**Table: density of states near the Fermi level and degree of spin polarisation near the Fermi level of crystals that contain cobalt**

Calculations with PBE in FLEUR MaX-R8.1 gave the density of states near the Fermi level and degree of spin polarisation near the Fermi level listed here. The table holds 15 crystals that contain cobalt.

| crystal | DOS within 0.2 eV of the Fermi level (states/eV per atom) | degree of spin polarisation (%) |
|---|---|---|
| Li2HfCoP2 (P-4m2) | 0.35 | 59 |
| Mn2CoPd (P4/mmm) | 0.47 | 69 |
| Mn3CoSi4 (R3) | 0.64 | 23 |
| FeCo (Imma) | 0.67 | 57 |
| MnFe3Co2 (P4/mmm) | 0.84 | 15 |
| ZrCo3P2 (P6/mmm) | 0.87 | 31 |
| FeCoPt (I4mm) | 0.87 | 58 |
| TiFeCoNi (P4mm) | 0.88 | 60 |
| FeCoPd (I4mm) | 0.89 | 70 |
| CoNiPt (Imm2) | 0.97 | 62 |
| CoCu (NiAs type) | 0.98 | 66 |
| Co3Cu (C2/m) | 1.01 | 68 |
| Co3Pd2Pt2 (I4/mmm) | 1.16 | 45 |
| Co7Ru (Cmm2) | 1.23 | 16 |
| Co3Ni3Ru2 (P4mm) | 1.50 | 8 |

The degree of spin polarisation near the Fermi level ranges from 8 % for Co3Ni3Ru2 to 70 % for FeCoPd. Is degree of spin polarisation near the Fermi level related to density of states near the Fermi level in this table? Not in any clear way. ZrCo3P2 and TiFeCoNi have nearly the same density of states near the Fermi level: 0.87 states/eV per atom and 0.88 states/eV per atom. Their degree of spin polarisation near the Fermi level differs clearly: 31 % against 60 %.